EAM calculations in LAMMPS supplied the longitudinal speed of sound and elastic constant C33 of the 11 crystals of space group P4/mmm that contain platinum in the following table.

| crystal | longitudinal speed of sound (km/s) | C33 (GPa) |
|---|---|---|
| NiCu2Pt | 4.375 | 208 |
| Co2PdPt | 4.722 | 242 |
| Co2NiPt | 4.571 | 241 |
| Fe5Ni2Pt3 | 4.251 | 178 |
| CoNi2Pt3 | 4.253 | 244 |
| AlCuPt6 | 4.355 | 303 |
| Fe3Ni4Pt | 4.719 | 207 |
| Zr2CuPt | 4.231 | 167 |
| Fe2Ni9Pt | 5.111 | 212 |
| FePt | 4.240 | 238 |
| CoPt | 4.457 | 262 |

As far as this table goes, the elastic constant C33 does not follow the longitudinal speed of sound in any clear way.